# Crystals that contain nitrogen: band gaps

The rows hold 8 crystals that contain nitrogen. Their band gaps are calculated values, obtained with PBEsol in GPAW. PBE was used for the relaxation that preceded these calculations. The mean atomic mass was not computed. It is read off the chemical formula.

```
crystal,structure,mean atomic mass (u),band gap (eV)
Hf4CN,Cmmm,123.33,0.0
Sn3N4,P6_3/m,58.88,0.0
Ti2Mo2CN3,P3m1,42.71,0.0
AlGa2BiN4,Pm,53.93,0.0
TaNbN2,C2,75.47,0.4
InBN2,Cm,38.41,0.8
Al3Ga5N8,P3m1,33.85,2.5
ScAlGa2N4,Pm,33.43,2.6
```

Sort the rows by band gap, and the mean atomic mass mostly falls. Exceptions exist. Take TaNbN2: its band gap, 0.4 eV, is larger than that of Ti2Mo2CN3, 0.0 eV. Yet its mean atomic mass, 75.47 u, is higher than that of Ti2Mo2CN3, 42.71 u. The crystals that contain gallium, 3 of them, have a mean band gap of 1.7 eV. For those that do not, it is 0.2 eV. These calculations do not show whether all of these crystals can be made. Some exist only on paper.